## Young's modulus, mean nearest-neighbour distance and Poisson's ratio for a set of crystals of space group P4/mmm that contain nickel

We used LAMMPS 22 Jul 2025 with MEAM to calculate the Young's modulus, mean nearest-neighbour distance and Poisson's ratio of 10 crystals of space group P4/mmm that contain nickel. The table shows the values.

```
crystal,Young's modulus (GPa),mean nearest-neighbour distance (Å),Poisson's ratio
Fe2CoNi,156.9,2.4620,0.367
Fe7Co4Ni3,167.3,2.4627,0.360
Fe3Co2Ni,177.9,2.4658,0.353
Fe9Co5Ni2,181.2,2.4613,0.351
Fe8Co7Ni,204.4,2.4715,0.338
NiCu,187.3,2.5199,0.311
AlNi,188.4,2.4916,0.302
CoNi,251.3,2.4971,0.298
MnFe3Ni12,227.7,2.5087,0.292
FeCoNi6,236.6,2.4937,0.292
```

In general, a higher Poisson's ratio goes with a lower Young's modulus, with some exceptions. The tendency does not hold for CoNi and MnFe3Ni12. Although the Poisson's ratio of CoNi is higher (0.298 against 0.292), its Young's modulus is higher (251.3 GPa against 227.7 GPa). For the 7 crystals that contain cobalt, the mean Poisson's ratio is 0.337, against 0.302 for the rest.